This table gives calculated values of the density, mean nearest-neighbour distance and band gap for 10 crystals of space group R-3m that contain oxygen, obtained with LDA in Quantum ESPRESSO 7.5.

| crystal | density (g/cm³) | mean nearest-neighbour distance (Å) | band gap (eV) |
|---|---|---|---|
| ScAlCO | 3.70 | 1.9715 | 0.31 |
| NaGaO2 | 4.38 | 2.0115 | 1.30 |
| K2CdSe2O6 | 4.43 | 1.9311 | 4.01 |
| Sr2CuBrO2 | 4.66 | 2.2063 | 2.52 |
| Mo2P2O | 5.17 | 2.0622 | 0.00 |
| AlCuO2 | 5.28 | 1.8482 | 2.14 |
| Cs2CdSe2O6 | 5.49 | 2.0067 | 3.90 |
| GaCuO2 | 6.50 | 1.8586 | 1.16 |
| CuRhO2 | 7.34 | 1.8566 | 0.71 |
| AgAu3O2 | 12.23 | 2.0476 | 0.74 |

No crystal in the table exceeds the band gap of K2CdSe2O6, which is 4.01 eV, and none falls below that of Mo2P2O, which is 0.00 eV. Here the band gap and the density do not vary together in any recognizable way.